### Crystals that contain antimony: density and volume per atom

Values for density and volume per atom of 11 crystals that contain antimony come from PET-OMat-S calculations run in UPET. The mean atomic mass is not a computed result, it follows from the formula.

| crystal | density (g/cm³) | volume per atom (Å³) | mean atomic mass (u) |
|---|---|---|---|
| K3Au3Sb2 (R-3m) | 6.21 | 31.8 | 119 |
| InAlSb2 (Pmc2_1) | 4.81 | 33.2 | 96 |
| Fe2Sb (P4/nmm) | 8.21 | 15.7 | 78 |
| Ga5SbAs6 (P3m1) | 4.99 | 25.5 | 77 |
| AlIn3SbP3 (Pmm2) | 4.50 | 27.1 | 73 |
| Ca4SbPI2 (C2/m) | 3.59 | 32.7 | 71 |
| Li2Sb2Te3O3 (R3) | 5.30 | 21.5 | 69 |
| Ga4SbP3 (Cm) | 4.47 | 22.9 | 62 |
| Al2Cu2SbPCl2 (C2) | 3.26 | 25.8 | 51 |
| Al4SbP3 (P-43m) | 2.92 | 23.0 | 40 |
| GaB3SbP3 (R3m) | 4.27 | 15.4 | 40 |

At 8.21 g/cm³, the density of Fe2Sb is the highest here. The density of Al4SbP3, 2.92 g/cm³, is the lowest. Where the mean atomic mass is higher, the density is mostly higher as well. InAlSb2 breaks the pattern relative to Li2Sb2Te3O3, with a higher mean atomic mass (96 u vs 69 u) but a lower density (4.81 g/cm³ vs 5.30 g/cm³). More room per atom explains it: 33.2 Å³ for InAlSb2 against 21.5 Å³ for Li2Sb2Te3O3. As density is mean atomic mass divided by volume per atom, this outweighs the heavier atoms of InAlSb2. Ga4SbP3 and Ca4SbPI2 go against the trend too. The mean atomic mass is higher for Ca4SbPI2 (71 u against 62 u), but the density of Ca4SbPI2 is lower (3.59 g/cm³ against 4.47 g/cm³). Density is mean atomic mass over volume per atom. The volume per atom is 32.7 Å³ for Ca4SbPI2 and 22.9 Å³ for Ga4SbP3, and that difference is large enough to make Ca4SbPI2 less dense despite its heavier atoms. Fe2Sb and Ga5SbAs6 have nearly the same mean atomic mass (78 u, 77 u) but clearly different density: 8.21 g/cm³ vs 4.99 g/cm³. The density averages 3.83 g/cm³ over the 6 crystals that contain phosphorus and 5.90 g/cm³ over the rest.